Density and bulk modulus, computed for crystals that contain indium

So what's in the table: 8 crystals that contain indium, with density and bulk modulus for each, worked out using r2SCAN+D3(BJ) in the unnamed code.

| crystal | density (g/cm³) | bulk modulus (GPa) |
|---|---|---|
| GaInGe2Te6 (P312) | 5.876 | 27.1 |
| InSbTeSe2 (R3m) | 6.218 | 34.7 |
| InSb (zinc blende) | 5.669 | 45.8 |
| GaInSb2 (R3m) | 5.637 | 49.2 |
| In6Sb2As3P (P31m) | 5.546 | 53.0 |
| AlInSbAs (P3m1) | 4.937 | 58.6 |
| Al3In3SbAs3P2 (P31m) | 4.565 | 68.8 |
| Al3Ga2InAs6 (P31m) | 4.654 | 74.0 |

The range of density runs from 4.565 g/cm³ for Al3In3SbAs3P2 up to 6.218 g/cm³ for InSbTeSe2. Density and bulk modulus mostly pull in opposite directions in this table. One exception is InSbTeSe2 against GaInGe2Te6: InSbTeSe2 has the higher density (6.218 g/cm³ versus 5.876 g/cm³), but its bulk modulus is higher, 34.7 GPa versus 27.1 GPa.